Calculated values of Fermi velocity, volume per atom and density are given for 11 crystals of three elements. The calculations used PBEsol in GPAW. The mean atomic mass is fixed by the formula and does not depend on the calculations.

| crystal | mean atomic mass (u) | mean Fermi velocity (×10⁵ m/s) | volume per atom (Å³) | density (g/cm³) |
|---|---|---|---|---|
| Zn2InHg (F-43m) | 111.5 | 16.102 | 19.8 | 9.33 |
| LuNi2Sn (Heusler) | 102.8 | 4.008 | 15.7 | 10.89 |
| AlCuPt (Imm2) | 95.2 | 9.220 | 13.4 | 11.76 |
| Zr2NiAg (P4/mmm) | 87.3 | 4.000 | 17.3 | 8.37 |
| Ni2PdSn (Heusler) | 85.6 | 5.663 | 13.6 | 10.48 |
| Pd2SiGe (C222) | 78.4 | 5.457 | 15.2 | 8.59 |
| HfRuN2 (P3m1) | 76.9 | 2.683 | 11.3 | 11.31 |
| WMoC2 (P-6m2) | 76.0 | 5.432 | 10.2 | 12.35 |
| CuAsSe2 (P-4m2) | 74.1 | 4.092 | 22.3 | 5.52 |
| Li2InPd (F-43m) | 58.8 | 8.867 | 15.8 | 6.19 |
| RuMoN2 (P-3m1) | 56.3 | 3.897 | 9.7 | 9.68 |

The volume per atom of CuAsSe2 is the largest in the table, at 22.3 Å³, and that of RuMoN2 the smallest, at 9.7 Å³. On the whole, the density falls as the volume per atom rises. Compare AlCuPt with RuMoN2: the volume per atom is 13.4 Å³ against 9.7 Å³, so larger for AlCuPt, while the density of AlCuPt is higher, 11.76 g/cm³ against 9.68 g/cm³. Density equals mean atomic mass over volume per atom. AlCuPt has more room per atom than RuMoN2, but its atoms average 95.2 u against 56.3 u, which is enough to make it the denser of the two. Zn2InHg relative to Li2InPd is a further case. Its volume per atom is larger (19.8 Å³ and 15.8 Å³ respectively), whereas its density is higher (9.33 g/cm³ and 6.19 g/cm³ respectively). Zn2InHg is denser than Li2InPd despite its larger volume per atom, because its atoms are heavier on average (111.5 u against 58.8 u). Density is mean atomic mass over volume per atom, so the heavier atoms more than offset the extra room. With volume per atom values of 15.7 Å³ and 15.8 Å³, LuNi2Sn and Li2InPd are nearly matched, while their density values of 10.89 g/cm³ and 6.19 g/cm³ are not.